Calculated band gaps for crystals that contain oxygen

I calculated the band gaps of 9 crystals that contain oxygen with r2SCAN, using VASP, and the values are collected in the table below. All structures had been relaxed with PBEsol first, and I used them as they were. Keep in mind that the mean atomic mass is not a computed result. It is fixed by the composition.

| crystal | band gap (eV) | mean atomic mass (u) |
|---|---|---|
| TaSnPb2O6 (P4/mmm) | 0.000 | 81.01 |
| AgBiO3 (R-3) | 0.000 | 72.97 |
| WSn2O5 (C2/m) | 2.320 | 62.66 |
| SrW6O18 (P6/mmm) | 0.000 | 59.15 |
| Ba2ZrMoO6 (Fm-3m) | 0.000 | 55.78 |
| LaSc2BiO6 (Pmm2) | 3.462 | 53.38 |
| TiSn3O8 (Cmmm) | 2.337 | 44.33 |
| Sc2Zn3O6 (R3m) | 2.511 | 34.73 |
| MgMoH2O5 (P-1) | 4.456 | 22.47 |

There is a loose tendency for crystals with a larger band gap to have a lower mean atomic mass. Compare WSn2O5 with Ba2ZrMoO6. The band gap of WSn2O5 is 2.320 eV, that of Ba2ZrMoO6 0.000 eV, but the mean atomic mass of WSn2O5, 62.66 u, is higher than that of Ba2ZrMoO6, 55.78 u.